For 13 crystals that contain copper, electron mean free path at 300 K, density and electron–phonon coupling constant were calculated with r2SCAN in the unnamed code and are tabulated below.

| crystal | structure | electron mean free path at 300 K (nm) | density (g/cm³) | electron–phonon coupling λ |
|---|---|---|---|---|
| AlCuW | Imma | 8.99 | 11.391 | 0.24 |
| Al4Ni5Cu | P4/mmm | 17.84 | 6.685 | 0.21 |
| In3NiCu | P3m1 | 23.97 | 8.495 | 0.19 |
| AlCuAg | half-Heusler | 11.80 | 6.526 | 0.52 |
| CuW | P4/mmm | 4.95 | 14.966 | 0.73 |
| CuO | P4_2/mmc | 3.51 | 6.153 | 0.46 |
| Cu2SnSb | P-6m2 | 10.55 | 8.034 | 0.45 |
| AlCu3 | I4/mmm | 17.46 | 7.497 | 0.30 |
| ZnCu | NiAs type | 19.97 | 8.560 | 0.28 |
| TiCu4Ag | F-43m | 2.22 | 8.622 | 0.70 |
| BaGa3Cu | I4mm | 6.16 | 6.396 | 0.62 |
| CuPt3 | Cu3Au type | 10.53 | 18.686 | 0.34 |
| Cu3Pd | P6_3/mmc | 31.10 | 9.963 | 0.12 |

The highest density belongs to CuPt3 (18.686 g/cm³), the lowest to CuO (6.153 g/cm³). Here the density and the electron–phonon coupling constant are not clearly related. The density of In3NiCu (8.495 g/cm³) is close to that of TiCu4Ag (8.622 g/cm³), while the electron–phonon coupling constants differ clearly (0.19 and 0.70).